VASP 6.6.1 calculations with mBJ gave the minimum direct gaps of the 7 crystals that contain arsenic tabulated below. Structures had been relaxed with PBE before these calculations. The mean atomic mass is not calculated but follows from the formula.

| crystal | structure | mean atomic mass (u) | minimum direct gap (eV) |
|---|---|---|---|
| GaAsO4 | P3_121 | 35 | 5.6 |
| B4SbAs2P | P-42m | 43 | 1.5 |
| Al4As3P | I-42m | 45 | 2.2 |
| B3Sb2As | P3m1 | 58 | 1.1 |
| Ga4InAs5 | Imm2 | 77 | 0.9 |
| In4AsP3 | Amm2 | 78 | 1.0 |
| GaIn3As4 | P-43m | 89 | 0.5 |

The largest minimum direct gap belongs to GaAsO4 (5.6 eV), the smallest minimum direct gap to GaIn3As4 (0.5 eV). A higher mean atomic mass tends to go with a smaller minimum direct gap. Against this, Al4As3P has a higher mean atomic mass than B4SbAs2P (45 u against 43 u) but a larger minimum direct gap (2.2 eV against 1.5 eV). The 3 crystals that contain indium have a mean minimum direct gap of 0.8 eV, the others one of 2.6 eV.